## Density and formation energy of crystals that contain silver

For 11 crystals that contain silver, the table gives the density and formation energy as calculated with PBEsol. The calculations were run in VASP.

| crystal | structure | density (g/cm³) | formation energy (eV/atom) |
|---|---|---|---|
| Ag3Pd2 | P-3m1 | 10.019 | 0.185 |
| Al9NiAgIr | P4mm | 5.609 | -0.211 |
| Al5Ag3 | Amm2 | 5.858 | -0.047 |
| Mg2AgSn2 | I4_1/amd | 5.672 | -0.118 |
| KTa2AgO6 | P4/mmm | 8.019 | -2.391 |
| AgRu5WMo | Amm2 | 13.137 | 0.124 |
| Al4AgAu | Cccm | 6.647 | -0.131 |
| VBeAg2Se4 | I-4 | 5.583 | -0.355 |
| SrAgSCl | P4/nmm | 4.961 | -1.410 |
| AgAuSn8 | P2/c | 8.351 | -0.074 |
| In3Ni6CuAg2 | P-6m2 | 8.740 | 0.085 |

Looking down the columns, the crystals with the higher density usually also have the higher formation energy. KTa2AgO6 and Al9NiAgIr go against this. The density of KTa2AgO6 is higher (8.019 g/cm³ against 5.609 g/cm³), but its formation energy is lower than that of Al9NiAgIr (-2.391 eV/atom against -0.211 eV/atom).